Here we summarize PBEsol calculations in the unnamed plane-wave code of the density of states near the Fermi level and formation energy for 14 crystals that contain lithium. Note that the mean atomic mass comes from the formula alone, not from the calculations.

```
crystal	DOS within 0.2 eV of the Fermi level (states/eV per atom)	formation energy (eV/atom)	mean atomic mass (u)
LiAlSi (P4/nmm)	0.173	-0.15	20.67
LiMgAuSn (F-43m)	0.179	-0.45	86.73
LiAu5 (F-43m)	0.199	-0.10	165.30
LiTi2O4 (Imm2)	0.209	-2.90	23.81
LiIn2TlC2 (P-6m2)	0.229	0.38	77.50
Li4MgHg2Ge (R3m)	0.247	-0.34	65.73
Li3Cu (Cu3Au type)	0.367	0.07	21.09
Li5Zn2 (R-3m)	0.434	-0.09	23.64
Li4ZnIn2Co (R3m)	0.451	-0.14	47.71
LiZnPt6 (P4/mmm)	0.692	-0.35	155.35
Li2Co3Ni3C2 (P-4m2)	0.734	-0.02	39.08
Li2CeYSe4 (C2/m)	0.849	-1.63	69.85
SrLi (CsCl type)	1.050	0.03	47.28
Li2TmIn (Heusler)	2.491	-0.28	74.41
```

The formation energy is highest for LiIn2TlC2, with 0.38 eV/atom, and lowest for LiTi2O4, with −2.90 eV/atom. In this table there is no clear relation between the mean atomic mass and the formation energy. The mean atomic mass of LiTi2O4 (23.81 u) is close to that of Li5Zn2 (23.64 u), yet their formation energy differs clearly, at −2.90 eV/atom and −0.09 eV/atom.